Calculated densities of states near the Fermi level for crystals of space group R3m

VASP 6.6.1 was used to calculate the densities of states near the Fermi level of 14 crystals of space group R3m with rSCAN, and the results were entered in the table. Before these calculations, all structures had been relaxed using PBE. Mean atomic masses were taken from the composition given by each formula and were not part of the calculated results.

| crystal | mean atomic mass (u) | DOS within 0.2 eV of the Fermi level (states/eV per atom) |
|---|---|---|
| HgPbBiAs | 172.92 | 0.46 |
| TaWSiC | 101.22 | 0.70 |
| Ga2SbAs | 84.03 | 0.02 |
| GeSn2C | 80.52 | 0.17 |
| Ge2Sn5C3 | 77.48 | 0.20 |
| TaNbCN | 74.97 | 0.27 |
| Nb3Mn3Al2 | 62.19 | 0.67 |
| ZnGeAsP | 60.98 | 0.19 |
| Cu5Se2S3 | 57.19 | 0.84 |
| Ga2AsN | 57.09 | 0.12 |
| AlGaAsN | 46.41 | 0.30 |
| BSbN2 | 40.15 | 0.23 |
| Si5Ge2C3 | 32.17 | 0.21 |
| B2AsN | 27.64 | 0.02 |

Although the mean atomic mass of Nb3Mn3Al2 (62.19 u) was close to that of ZnGeAsP (60.98 u), the density of states near the Fermi level differed markedly between them, 0.67 states/eV per atom against 0.19 states/eV per atom. The mean atomic mass and the density of states near the Fermi level showed no evident connection among these crystals. For the 6 crystals that contain arsenic, the mean density of states near the Fermi level came to 0.18 states/eV per atom. The remaining crystals averaged 0.41 states/eV per atom.